Table of single layers: work function and mean nearest-neighbour distance

Below, the work function and mean nearest-neighbour distance of 9 single layers are shown. These values were obtained from LDA calculations in VASP.

<table>
<tr><th>crystal</th><th>work function (eV)</th><th>mean nearest-neighbour distance (Å)</th></tr>
<tr><td>IrO2</td><td>6.559</td><td>1.9999</td></tr>
<tr><td>TiSnSeS3</td><td>6.137</td><td>2.4568</td></tr>
<tr><td>ZrSnSeS3</td><td>6.213</td><td>2.5284</td></tr>
<tr><td>TiSnSe4</td><td>5.933</td><td>2.5635</td></tr>
<tr><td>HfSnSe2S2</td><td>6.022</td><td>2.5640</td></tr>
<tr><td>ZrSnSe2S2</td><td>6.057</td><td>2.5915</td></tr>
<tr><td>ZrSnTe2SeS</td><td>5.609</td><td>2.6609</td></tr>
<tr><td>ZrHf3Te4Se4</td><td>5.027</td><td>2.7004</td></tr>
<tr><td>InBiTe3</td><td>5.581</td><td>2.9467</td></tr>
</table>

At the top of the range in work function stands IrO2, with 6.559 eV. At the bottom stands ZrHf3Te4Se4, with 5.027 eV. When the crystals are compared, a larger mean nearest-neighbour distance is usually matched by a smaller work function. ZrSnSe2S2 is an exception. Its mean nearest-neighbour distance is larger than that of TiSnSe4 (2.5915 Å against 2.5635 Å). Yet its work function, 6.057 eV, is larger than that of TiSnSe4, 5.933 eV. A mean work function of 5.406 eV is obtained for the 3 crystals that contain tellurium. The remaining crystals give 6.154 eV.